The table below lists the volume per atom, density and formation energy of 11 crystals that contain silicon, as calculated with MACE-MPA-0 in MACE. The column of mean atomic mass is obtained from the formula of each crystal rather than from the calculations.

| crystal | volume per atom (Å³) | density (g/cm³) | formation energy (eV/atom) | mean atomic mass (u) |
|---|---|---|---|---|
| SiGe5Sn2Pb2 (C2) | 28.4 | 6.09 | 0.1374 | 104 |
| SiGe5Sn4 (R3m) | 27.6 | 5.22 | 0.0848 | 87 |
| HfSi2C3 (P3m1) | 12.4 | 6.03 | -0.0232 | 45 |
| HfTi2Si3C6 (P31m) | 12.1 | 4.91 | -0.1208 | 36 |
| HfSi2 (P6/mmm) | 16.9 | 7.70 | -0.1562 | 78 |
| HfTi2MoSi4 (Pmm2) | 15.4 | 6.51 | -0.4263 | 60 |
| ZrTi2TaSi4 (Pm) | 15.7 | 6.36 | -0.7179 | 60 |
| Si2SnPbO8 (Imm2) | 10.9 | 6.50 | -1.9226 | 43 |
| ZrSiGe2O8 (C2/m) | 10.0 | 5.41 | -2.3773 | 33 |
| Ga2Si2O7 (C2/c) | 11.4 | 4.06 | -2.4983 | 28 |
| ZrHfSiSnO8 (Pmmm) | 11.7 | 6.42 | -2.7937 | 45 |

The mean atomic mass and the volume per atom rise together in most cases, though not in every pair of crystals. One departure concerns Si2SnPbO8 and HfTi2Si3C6. With a mean atomic mass of 43 u, Si2SnPbO8 exceeds HfTi2Si3C6 (36 u), while its volume per atom, at 10.9 Å³, is smaller than that of HfTi2Si3C6, at 12.1 Å³. At the extremes of the table are SiGe5Sn2Pb2, whose volume per atom of 28.4 Å³ is the largest volume per atom listed, and ZrSiGe2O8, whose volume per atom of 10.0 Å³ is the smallest volume per atom. Of the crystals in the table, 3 contain germanium. Their mean volume per atom is 22.0 Å³, while that of the remaining crystals is 13.3 Å³.